Below are formation energy and band gap for 10 crystals that contain selenium. These are calculated values, obtained with PBE in GPAW. Mean atomic mass comes from the chemical formula, not from the calculations.

```
crystal      structure  formation energy (eV/atom)  mean atomic mass (u)  band gap (eV)
Na2Li2TeSe         R3m                       -1.01                  44.4           2.12
Pb10TeSeS8         P-1                       -0.52                 126.8           0.48
Pb5SeS4           C2/m                       -0.55                 124.3           0.42
Sb2Se3          P2_1/m                       -0.24                  96.1           0.27
GeSnTeSe          P4mm                       -0.25                  99.5           0.24
Zn3Te2Se          C222                       -0.38                  88.4           0.24
Ge2BiSb3Se8       C222                       -0.18                  96.5           0.00
Sn4TeSe2S         Pmmm                       -0.37                  99.1           0.00
WSe3         ReO3 type                        0.20                 105.2           0.00
BaCd2SeC          P3m1                       -0.07                  90.6           0.00
```

Where the band gap is larger, the formation energy is mostly lower. An exception: Sb2Se3 has a larger band gap than Sn4TeSe2S (0.27 eV against 0.00 eV), yet its formation energy of -0.24 eV/atom is higher than the -0.37 eV/atom of Sn4TeSe2S.